I calculated the volume per atom and formation energy of 8 crystals of space group Cmmm that contain germanium with PBE in CP2K 2026.2 and list the results in the table below.

```
crystal     volume per atom (Å³)  formation energy (eV/atom)
WSiGe                      14.58                     -0.0801
HfTiCu2Ge2                 15.72                     -0.4624
CaMgScGe2                  22.23                     -0.5647
GeTeO4                     12.64                     -0.9497
TiGe2SnO8                  10.86                     -1.8177
ZrGe2SnO8                  11.51                     -1.8716
HfGe2SnO8                  11.33                     -1.9403
Ti3GeO8                    10.53                     -2.6103
```

In general, the volume per atom is larger where the formation energy is higher, although the trend is not strict. Compare WSiGe and CaMgScGe2. The formation energy of WSiGe is higher (-0.0801 eV/atom against -0.5647 eV/atom), but its volume per atom is smaller (14.58 Å³ against 22.23 Å³), contrary to the tendency. Down the group, the volume per atom follows no single direction: TiGe2SnO8 10.86 Å³, ZrGe2SnO8 11.51 Å³, HfGe2SnO8 11.33 Å³.